### Table: volume per atom and density of crystals of space group Cmmm

Using VASP at the PBEsol level, we calculated the volume per atom and density of 8 crystals of space group Cmmm. The values are listed below. No calculation was needed for the mean atomic mass, which is obtained from the formula.

| crystal | mean atomic mass (u) | volume per atom (Å³) | density (g/cm³) |
|---|---|---|---|
| CsAsI4 | 119.2 | 48.3 | 4.1 |
| V4CN3 | 32.2 | 8.6 | 6.2 |
| Ba3Zr2HfO9 | 61.1 | 14.6 | 7.0 |
| CeLuMgGe2 | 96.9 | 21.7 | 7.4 |
| Al2W | 79.3 | 15.0 | 8.8 |
| Ta3NbC4 | 85.5 | 11.0 | 12.9 |
| Hf4C3N | 95.5 | 12.0 | 13.2 |
| NbRe3 | 162.9 | 15.2 | 17.8 |

Crystals with a larger volume per atom tend to have a higher mean atomic mass as well, although the trend is not perfect. Compare Ba3Zr2HfO9 with Ta3NbC4: Ba3Zr2HfO9 has the larger volume per atom (14.6 Å³ against 11.0 Å³) but the lower mean atomic mass (61.1 u against 85.5 u). Although the volume per atom of Al2W (15.0 Å³) is almost equal to that of NbRe3 (15.2 Å³), their mean atomic masses differ clearly, at 79.3 u and 162.9 u.